Calculated densities of states near the Fermi level for crystals of two elements

Below are densities of states near the Fermi level for 15 crystals of two elements. The values come from revTPSS calculations run in VASP. These calculations used structures already relaxed with PBEsol. Mean atomic masses come from the formulas, not from the calculations.

| crystal | structure | DOS within 0.2 eV of the Fermi level (states/eV per atom) | mean atomic mass (u) |
|---|---|---|---|
| Ge3C | P3m1 | 0.169 | 57 |
| CdAg3 | P6_3/mmc | 0.223 | 109 |
| Si3C | R3m | 0.229 | 24 |
| Li3Al | I4/mmm | 0.392 | 12 |
| NbW3 | Cmmm | 0.402 | 161 |
| MoP | NiAs type | 0.420 | 63 |
| Al4Co | I4/m | 0.464 | 33 |
| InSe | rock salt | 0.480 | 97 |
| ZrGa | Pnma | 0.544 | 80 |
| ScAl2 | cubic Laves | 0.616 | 33 |
| MnAs | NiAs type | 0.626 | 65 |
| Ta2Be | I4/mcm | 0.688 | 124 |
| FeNi | P4/nmm | 0.848 | 57 |
| FeCo3 | Cmmm | 0.879 | 58 |
| TeSe | zinc blende | 0.969 | 103 |

Sorting by mean atomic mass does not bring out any clear order in density of states near the Fermi level. 0.969 states/eV per atom for TeSe is the highest density of states near the Fermi level listed. The lowest is 0.169 states/eV per atom, for Ge3C. Ge3C and FeCo3 have nearly the same mean atomic mass, 57 u and 58 u. Their density of states near the Fermi level differs clearly: 0.169 states/eV per atom against 0.879 states/eV per atom.